For 15 point defects in crystals that contain titanium, we calculated the outward shift of the neighbours and maximum shift of a host atom with MEAM, using LAMMPS, and the results are collected in the table below.

```
crystal	crystal structure	defect	mean outward shift of neighbours (Å)	max. shift of a host atom (Å)
Ti3AlN4	P-43m	Al vacancy, cell of 31 atoms	0.58	0.58
Ti2AlN3	C2/m	Al vacancy, cell of 35 atoms	0.06	0.18
TiN	I4/mmm	N vacancy, +3% biaxial strain in the (001) plane, cell of 31 atoms	0.12	0.14
TiAlNi2	Heusler	Al-on-Ni antisite, cell of 32 atoms	0.11	0.13
TiAl2	Cmmm	Al vacancy (site 3 of 3), cell of 35 atoms	-0.02	0.10
TiAl4Ni	Amm2	Al-on-Ni antisite, cell of 36 atoms	0.06	0.08
TiCo2	cubic Laves	Ti-on-Co antisite, cell of 24 atoms	0.02	0.06
TiPd3	Cu3Au type	Ti-on-Pd antisite, cell of 32 atoms	0.01	0.06
Ti	fcc	Ti vacancy, cell of 26 atoms	0.01	0.05
Ti3Pt	Pm-3n	Pt-on-Ti antisite, cell of 32 atoms	-0.02	0.05
TiAl3	C2/m	Al vacancy (next to 12 Al), cell of 23 atoms	-0.01	0.05
TiPt8	I4/mmm	Pt vacancy (next to 11 Pt and 1 Ti), cell of 26 atoms	-0.03	0.04
TiPt3	Cmmm	Pt vacancy (site 2 of 2), −0.5% biaxial strain in the (110) plane, cell of 31 atoms	-0.03	0.04
TiPt	Pmma	Ti-on-Pt antisite, cell of 32 atoms	0.01	0.04
TiAlNi6	P4/mmm	Ti vacancy, cell of 31 atoms	-0.02	0.03
```

As a rule, though not without exceptions, a larger maximum shift of a host atom goes along with a larger outward shift of the neighbours in this set. Compare the Al vacancy in TiAl2 with the Ti vacancy in Ti. The maximum shift of a host atom is larger for the Al vacancy in TiAl2 (0.10 Å against 0.05 Å), but the outward shift of the neighbours of the Al vacancy in TiAl2 is smaller (-0.02 Å against 0.01 Å).

The same kind of exception also appears for the Pt-on-Ti antisite in Ti3Pt and the Ti-on-Pt antisite in TiPt, where the larger maximum shift of a host atom belongs to the Pt-on-Ti antisite in Ti3Pt (0.05 Å against 0.04 Å) and yet the outward shift of the neighbours of the Pt-on-Ti antisite in Ti3Pt is smaller, at -0.02 Å compared with 0.01 Å for the Ti-on-Pt antisite in TiPt. The mean maximum shift of a host atom is 0.30 Å among the 3 crystals that contain nitrogen and 0.06 Å among the rest.